Calculated formation energy, mean nearest-neighbour distance and density of states near the Fermi level of crystals of space group R-3m

Calculations with PBEsol in VASP 6.6.1 provided the formation energy, mean nearest-neighbour distance and density of states near the Fermi level of 15 crystals of space group R-3m, which are presented in the following table.

```
crystal     formation energy (eV/atom)  mean nearest-neighbour distance (Å)  DOS within 0.2 eV of the Fermi level (states/eV per atom)
Zr5C2N3                         −1.574                               2.2852                                                      0.238
Sr2Zn4InTl                      −0.163                               3.0377                                                      0.347
HfTaNb2N4                       −1.385                               2.1940                                                      0.374
Al6Ni                           −0.135                               2.6628                                                      0.394
ZrNb4N5                         −1.367                               2.1960                                                      0.430
Nb5C2N3                         −1.004                               2.1883                                                      0.433
Bi4TeSe3                        −0.175                               3.0497                                                      0.534
Mn2GaInNi4                      −0.182                               2.4475                                                      0.660
TiRu                            −0.307                               2.5989                                                      0.795
Ir6GeAs                          0.317                               2.5141                                                      0.811
Fe3PtSiS2                       −0.131                               2.2993                                                      0.850
TaRu                             0.015                               2.7237                                                      1.170
ZrHf                             0.055                               3.1376                                                      1.439
TiTa                             0.151                               2.9068                                                      1.496
TiTa3                            0.036                               2.8203                                                      1.563
```

Of all entries, Ir6GeAs has the highest formation energy and Zr5C2N3 the lowest formation energy, at 0.317 eV/atom and −1.574 eV/atom respectively. In the majority of cases, the crystals of higher formation energy are also those of higher density of states near the Fermi level.

An exception is Sr2Zn4InTl. Its formation energy (−0.163 eV/atom) is higher than that of Nb5C2N3 (−1.004 eV/atom), yet its density of states near the Fermi level, 0.347 states/eV per atom, is lower than the 0.433 states/eV per atom of Nb5C2N3. The 4 crystals that contain nitrogen have a mean formation energy of −1.333 eV/atom, compared with −0.047 eV/atom for the remaining ones.